Table of lattice parameter c and mean nearest-neighbour distance for crystals of the WC type that contain magnesium

Here are 7 crystals of the WC type that contain magnesium. For each one we give the lattice parameter c and mean nearest-neighbour distance, calculated with PBEsol in VASP 6.6.1.

```
crystal   c (Å)  mean nearest-neighbour distance (Å)
LuMg     5.5092                               3.2798
LiMg     5.0323                               3.0925
MgCd     4.7195                               2.9998
MgBi     4.6403                               3.1331
MgRu     4.3986                               2.7307
MgCo     4.2381                               2.6479
MgPt     4.2206                               2.7086
```

Crystals with a larger lattice parameter c tend to have a larger mean nearest-neighbour distance as well. Take LiMg and MgBi. The lattice parameter c of LiMg is larger, 5.0323 Å against 4.6403 Å. But its mean nearest-neighbour distance is smaller, 3.0925 Å against 3.1331 Å. The lattice parameter c spans a range from 4.2206 Å for MgPt to 5.5092 Å for LuMg.